Calculations with r2SCAN in the unnamed plane-wave code were carried out for 10 crystals of space group P2/m that contain oxygen. The table gives the resulting lattice parameter b, lattice parameter c and Young's modulus.

```
crystal     b (Å)   c (Å)  Young's modulus (GPa)
ZrHf3O8    3.2293   9.690                    275
Mg3HgO4    3.0972  10.454                    175
SiSn3O8    3.0868   9.282                    286
SiGeSn2O8  2.9954   9.074                    326
Mg3ZnO4    2.9861   9.900                    285
Si2GeSnO8  2.8562   8.808                    400
SiGe3O8    2.8207   8.721                    408
Si3SnO8    2.8040   8.744                    433
TiSi3O8    2.7276   8.649                    467
Si3GeO8    2.7195   8.496                    495
```

The highest Young's modulus in the table belongs to Si3GeO8, at 495 GPa. The lowest belongs to Mg3HgO4, at 175 GPa. The lattice parameter c and the Young's modulus tend to move in opposite directions: where the lattice parameter c is larger, the Young's modulus is mostly lower. The tendency does not hold for Mg3ZnO4 and ZrHf3O8. Although the lattice parameter c of Mg3ZnO4 is larger (9.900 Å, compared with 9.690 Å), its Young's modulus of 285 GPa is higher than the 275 GPa of ZrHf3O8.